Calculated Debye temperature, density and Young's modulus of crystals of space group Pmm2

Listed are 10 crystals of space group Pmm2 with their Debye temperature, density and Young's modulus, as calculated with PET-OMat-S in UPET 0.3.1.

| crystal | elastic Debye temperature (K) | density (g/cm³) | Young's modulus (GPa) |
|---|---|---|---|
| Fe2Ni2PdPt3 | 336.41 | 14.01 | 207 |
| Nb3AlPtMo3 | 365.10 | 9.88 | 204 |
| Mn2Fe3Ni3 | 465.61 | 8.50 | 200 |
| VWO5 | 497.32 | 5.60 | 184 |
| TaNb3Sb2As2 | 343.77 | 8.98 | 181 |
| PtIrSi2 | 292.85 | 12.78 | 157 |
| VNi2Si | 404.62 | 7.03 | 144 |
| V2SnPbH2 | 286.50 | 8.76 | 96 |
| Si3Sn4C | 292.33 | 4.80 | 81 |
| Si2SnC | 324.05 | 4.34 | 75 |

Density and Young's modulus tend to rise together, a higher density mostly going with a higher Young's modulus. The tendency does not hold for PtIrSi2 and Mn2Fe3Ni3: the density of PtIrSi2 is higher (12.78 g/cm³ against 8.50 g/cm³), while its Young's modulus is lower (157 GPa against 200 GPa). The 3 crystals that contain platinum have a mean density of 12.22 g/cm³, the others one of 6.86 g/cm³. The highest density, 14.01 g/cm³, belongs to Fe2Ni2PdPt3, the lowest, 4.34 g/cm³, to Si2SnC.